### Worked example: net spin moment per atom and volume per atom of crystals of space group P4mm

The net spin moment per atom and volume per atom of 7 crystals of space group P4mm were calculated with r2SCAN. The program was VASP. The results are in the table.

```
crystal       net moment per atom (μB)  volume per atom (Å³)
Ti2Nb2Cu5Ag                      0.117                 14.61
CeCu2BiSe2O2                     0.119                 17.51
Ba2VPN4                          0.127                 15.13
AlCoCuRu                         0.544                 12.27
CoNi4Pd2Pt                       0.754                 12.47
MnNi9PdPt                        0.894                 11.64
MnFeNi9Pt                        1.127                 11.34
```

There is a trend. A larger volume per atom tends to go with a smaller net spin moment per atom. The trend has exceptions. One is CeCu2BiSe2O2. Its volume per atom is 17.51 Å³, above the 14.61 Å³ of Ti2Nb2Cu5Ag. But its net spin moment per atom, 0.119 μB, is larger than the 0.117 μB of Ti2Nb2Cu5Ag.

A calculation like this does not show that a crystal can be made. Some of these crystals exist only on paper.